Table of minimum direct gap, ionisation energy, surface energy and electron affinity for films with (100) faces

10 films with (100) faces were calculated with PBEsol in GPAW. The table gives their minimum direct gap, ionisation energy, surface energy and electron affinity.

| crystal | crystal structure | film | minimum direct gap (eV) | ionisation energy (eV) | surface energy (J/m²) | electron affinity (eV) |
|---|---|---|---|---|---|---|
| In2CuPS2(100) | I-4m2 | 8.0 Å | 0.369 | 4.85 | 0.565 | 4.53 |
| Zn2HgSe3(100) | Imm2 | 4.1 Å | 1.859 | 5.64 | 0.271 | 3.78 |
| Al5As3P2(100) | Imm2 | 5.9 Å | 0.480 | 5.42 | 0.934 | 5.20 |
| CdCu2GeSe4(100) | I-42m | 14.3 Å | 0.649 | 5.62 | 0.690 | 4.98 |
| LaTaSi2O8(100) | I-4m2 | 6.9 Å | 3.295 | 7.27 | 0.527 | 4.07 |
| Al2GaSb2As(100) | Imm2 | 8.5 Å | 1.000 | 4.97 | 0.616 | 4.18 |
| MgZn5O6(100) | C2 | 9.7 Å | 1.484 | 6.16 | 1.065 | 4.69 |
| Al2BP3(100) | I-4m2 | 3.6 Å | 1.599 | 5.30 | 0.776 | 3.98 |
| Si2GeC(100) | Pmn2_1 | 6.5 Å | 0.643 | 4.96 | 0.878 | 4.48 |
| Al2In3As5(100) | Imm2 | 4.2 Å | 1.600 | 5.35 | 0.539 | 3.75 |

The minimum direct gap and the electron affinity tend to move in opposite directions across the table. The trend breaks for CdCu2GeSe4(100) and In2CuPS2(100). Although the minimum direct gap of CdCu2GeSe4(100) is larger, at 0.649 eV against 0.369 eV, its electron affinity of 4.98 eV is larger than the 4.53 eV of In2CuPS2(100). Al5As3P2(100) has the largest electron affinity in the table, 5.20 eV, and Al2In3As5(100) the smallest, 3.75 eV.